## The elastic constant C44, Poisson's ratio and Young's modulus of crystals of space group P3m1

Below, the elastic constant C44, Poisson's ratio and Young's modulus of 10 crystals of space group P3m1 are shown. These values were obtained from MACE-MPA-0 calculations in MACE 0.3.16.

```
crystal,C44 (GPa),Poisson's ratio,Young's modulus (GPa)
CaHgSeO,1.8,0.44,17
AlInBiAs,12.4,0.37,30
InAlSb2,18.3,0.30,53
Zn2TeSe,18.3,0.31,57
Al3InAs2N2,30.1,0.35,79
Be3HgSeS3,32.0,0.29,94
TiWN,16.2,0.40,116
Mg4Si3SnN8,43.5,0.34,126
TaNbN,33.9,0.40,168
Hf2Nb3VN6,131.7,0.34,246
```

- In most cases, a higher elastic constant C44 goes with a higher Young's modulus. Exceptions may occur.
- Al3InAs2N2 is an exception. Its elastic constant C44 is higher than that of TiWN (30.1 GPa against 16.2 GPa). Yet its Young's modulus, 79 GPa, is lower than that of TiWN, 116 GPa.
- Of all entries, the Young's modulus of Hf2Nb3VN6 is highest (246 GPa). That of CaHgSeO is lowest (17 GPa).

The calculations leave open whether all of these crystals can be made. Some are known only on paper.